# Table of volume per atom, c/a ratio and shortest interatomic distance for crystals of space group R-3m

This entry covers 17 crystals of space group R-3m. Their volume per atom, c/a ratio and shortest interatomic distance were calculated with PBEsol, using the unnamed plane-wave code.

```json
[
  {"crystal": "B6As", "volume per atom (Å³)": 9.2, "c/a": 1.93, "shortest distance (Å)": 1.726},
  {"crystal": "B6P", "volume per atom (Å³)": 8.7, "c/a": 1.98, "shortest distance (Å)": 1.733},
  {"crystal": "Sn2Rh3S2", "volume per atom (Å³)": 17.4, "c/a": 2.36, "shortest distance (Å)": 2.294},
  {"crystal": "In2Co3S2", "volume per atom (Å³)": 15.1, "c/a": 2.56, "shortest distance (Å)": 2.128},
  {"crystal": "YAl3", "volume per atom (Å³)": 19.0, "c/a": 3.44, "shortest distance (Å)": 2.726},
  {"crystal": "NaYS2", "volume per atom (Å³)": 22.1, "c/a": 5.02, "shortest distance (Å)": 2.723},
  {"crystal": "CoCuTe2", "volume per atom (Å³)": 18.4, "c/a": 5.03, "shortest distance (Å)": 2.556},
  {"crystal": "Mo2N", "volume per atom (Å³)": 11.7, "c/a": 5.14, "shortest distance (Å)": 2.127},
  {"crystal": "TlBiS2", "volume per atom (Å³)": 26.1, "c/a": 5.31, "shortest distance (Å)": 2.830},
  {"crystal": "Co7W6", "volume per atom (Å³)": 12.4, "c/a": 5.38, "shortest distance (Å)": 2.347},
  {"crystal": "RhAgO2", "volume per atom (Å³)": 12.5, "c/a": 6.08, "shortest distance (Å)": 2.027},
  {"crystal": "CrPdO2", "volume per atom (Å³)": 11.2, "c/a": 6.14, "shortest distance (Å)": 1.952},
  {"crystal": "Re", "volume per atom (Å³)": 14.6, "c/a": 7.25, "shortest distance (Å)": 2.727},
  {"crystal": "Li", "volume per atom (Å³)": 20.2, "c/a": 7.32, "shortest distance (Å)": 3.053},
  {"crystal": "Mg", "volume per atom (Å³)": 22.6, "c/a": 7.36, "shortest distance (Å)": 3.167},
  {"crystal": "Hf3N4", "volume per atom (Å³)": 11.8, "c/a": 7.37, "shortest distance (Å)": 2.025},
  {"crystal": "CaSi2", "volume per atom (Å³)": 21.3, "c/a": 7.74, "shortest distance (Å)": 2.362}
]
```

The largest volume per atom here is 26.1 Å³, for TlBiS2. The smallest is 8.7 Å³, for B6P. In this table, the volume per atom tends to be larger where the shortest interatomic distance is larger. Re and CaSi2 do not fit the tendency. The shortest interatomic distance is 2.727 Å for Re and 2.362 Å for CaSi2. The volume per atom is 14.6 Å³ for Re and 21.3 Å³ for CaSi2, so the volume per atom of Re is smaller. Co7W6 and In2Co3S2 form a further exception. Co7W6 has the larger shortest interatomic distance, 2.347 Å against 2.128 Å, yet its volume per atom is smaller, 12.4 Å³ against 15.1 Å³.